The following table gives the mean nearest-neighbour distance and density of 12 crystals of space group P-43m, as calculated in MACE with MACE-MPA-0. The mean atomic mass is taken from the formula of each crystal and was not calculated.

```json
[
  {"crystal": "Lu3YNi4Sb4", "mean atomic mass (u)": 111.3, "mean nearest-neighbour distance (Å)": 2.71, "density (g/cm³)": 8.92},
  {"crystal": "Nb4Co4SiGe3", "mean atomic mass (u)": 71.1, "mean nearest-neighbour distance (Å)": 2.47, "density (g/cm³)": 7.55},
  {"crystal": "In4PN3", "mean atomic mass (u)": 66.5, "mean nearest-neighbour distance (Å)": 2.24, "density (g/cm³)": 6.14},
  {"crystal": "SiSn3C4", "mean atomic mass (u)": 54.0, "mean nearest-neighbour distance (Å)": 2.03, "density (g/cm³)": 6.07},
  {"crystal": "LaZn3O4", "mean atomic mass (u)": 49.9, "mean nearest-neighbour distance (Å)": 2.11, "density (g/cm³)": 5.57},
  {"crystal": "Ge7C", "mean atomic mass (u)": 65.1, "mean nearest-neighbour distance (Å)": 2.22, "density (g/cm³)": 5.42},
  {"crystal": "CuAg3I4", "mean atomic mass (u)": 111.8, "mean nearest-neighbour distance (Å)": 2.73, "density (g/cm³)": 5.42},
  {"crystal": "Zn3HgS4", "mean atomic mass (u)": 65.6, "mean nearest-neighbour distance (Å)": 2.40, "density (g/cm³)": 5.00},
  {"crystal": "Zn4S3O", "mean atomic mass (u)": 46.7, "mean nearest-neighbour distance (Å)": 2.16, "density (g/cm³)": 4.34},
  {"crystal": "Mg4TeSe3", "mean atomic mass (u)": 57.7, "mean nearest-neighbour distance (Å)": 2.64, "density (g/cm³)": 3.34},
  {"crystal": "Al3BN4", "mean atomic mass (u)": 18.5, "mean nearest-neighbour distance (Å)": 1.75, "density (g/cm³)": 3.25},
  {"crystal": "Al3BP4", "mean atomic mass (u)": 27.0, "mean nearest-neighbour distance (Å)": 2.18, "density (g/cm³)": 2.42}
]
```

The mean nearest-neighbour distance ranges from 1.75 Å for Al3BN4 to 2.73 Å for CuAg3I4. The mean nearest-neighbour distance and the mean atomic mass mostly move in the same direction. A crystal with a larger mean nearest-neighbour distance usually also has a higher mean atomic mass. Comparing Mg4TeSe3 with In4PN3 shows an exception. The mean nearest-neighbour distance of Mg4TeSe3 is larger (2.64 Å against 2.24 Å), while its mean atomic mass is lower (57.7 u against 66.5 u).